Films with (111) faces: work function, mean nearest-neighbour distance, surface energy and density of states near the Fermi level

For 11 films with (111) faces, we collect here the work function, mean nearest-neighbour distance, surface energy and density of states near the Fermi level as obtained from r2SCAN calculations carried out in the unnamed code.

```
crystal     crystal structure    film  work function (eV)  mean nearest-neighbour distance (Å)  surface energy (J/m²)  DOS within 0.2 eV of the Fermi level (states/eV per atom)
NiSi2(111)           fluorite   9.3 Å                 4.6                               2.2995                   1.13                                                      0.280
Al2Au(111)       antifluorite  13.9 Å                 4.4                               2.5764                   1.20                                                      0.415
CoSi2(111)           fluorite  12.3 Å                 5.2                               2.2811                   1.67                                                      0.494
TiPt3(111)         Cu3Au type   6.8 Å                 5.2                               2.7019                   1.99                                                      0.647
W(111)                    bcc   6.4 Å                 4.1                               2.6308                   3.98                                                      0.835
InPt3(111)         Cu3Au type   9.2 Å                 4.9                               2.7893                   1.44                                                      0.855
HfRh3(111)         Cu3Au type   9.0 Å                 4.6                               2.6835                   2.31                                                      0.933
Ir(111)                   fcc  13.3 Å                 5.5                               2.6882                   2.44                                                      1.061
Th3Y(111)          Cu3Au type  11.5 Å                 3.6                               3.4627                   1.00                                                      1.240
Th3Na(111)         Cu3Au type   8.6 Å                 3.5                               3.4454                   0.91                                                      1.764
Pd(111)                   fcc   6.8 Å                 5.3                               2.7642                   1.54                                                      2.242
```

Among these crystals, Pd(111) has the highest density of states near the Fermi level, at 2.242 states/eV per atom, while NiSi2(111) has the lowest, at 0.280 states/eV per atom. In most cases, a crystal with a larger mean nearest-neighbour distance than another also has a higher density of states near the Fermi level. An example of an exception is provided by TiPt3(111) and HfRh3(111). The mean nearest-neighbour distance is larger for TiPt3(111) (2.7019 Å) than for HfRh3(111) (2.6835 Å), but the density of states near the Fermi level is lower for TiPt3(111), at 0.647 states/eV per atom against 0.933 states/eV per atom. A similar mean nearest-neighbour distance does not guarantee a similar density of states near the Fermi level. For InPt3(111) and Pd(111), the mean nearest-neighbour distances are 2.7893 Å and 2.7642 Å, while the densities of states near the Fermi level are 0.855 states/eV per atom and 2.242 states/eV per atom.